Crystals of three elements and their elastic constant C33, minimum direct gap and Poisson's ratio

This table collects calculated elastic constant C33, minimum direct gap and Poisson's ratio for 10 crystals of three elements, obtained with vdW-DF-cx as implemented in SIESTA 5.4.2.

```
crystal	structure	C33 (GPa)	minimum direct gap (eV)	Poisson's ratio
CuScO2	R-3m	391.6	2.344	0.357
ScInN2	R-3m	347.3	2.326	0.257
Sc2AlN3	I-4m2	204.2	2.371	0.351
ScCuSe2	R-3m	198.8	1.551	0.409
AlGa2As3	I-4m2	103.3	0.716	0.251
CaZnTe2	R-3m	86.1	1.250	0.318
MgHgS2	R3m	78.5	0.845	0.392
LiNbCl6	R-3	46.5	2.052	0.222
GaInTe2	P-6m2	41.7	0.288	0.265
Mg2PCl	R3m	28.5	0.294	0.353
```

The elastic constant C33 ranges from 28.5 GPa for Mg2PCl to 391.6 GPa for CuScO2. Crystals with a larger minimum direct gap mostly have a higher elastic constant C33 as well. Compared with AlGa2As3, LiNbCl6 has the larger minimum direct gap (2.052 eV against 0.716 eV), but its elastic constant C33, 46.5 GPa, is lower than the 103.3 GPa of AlGa2As3. Split by whether they contain scandium, the crystals give mean values of elastic constant C33 of 285.5 GPa for the 4 that do and 64.1 GPa for those that do not.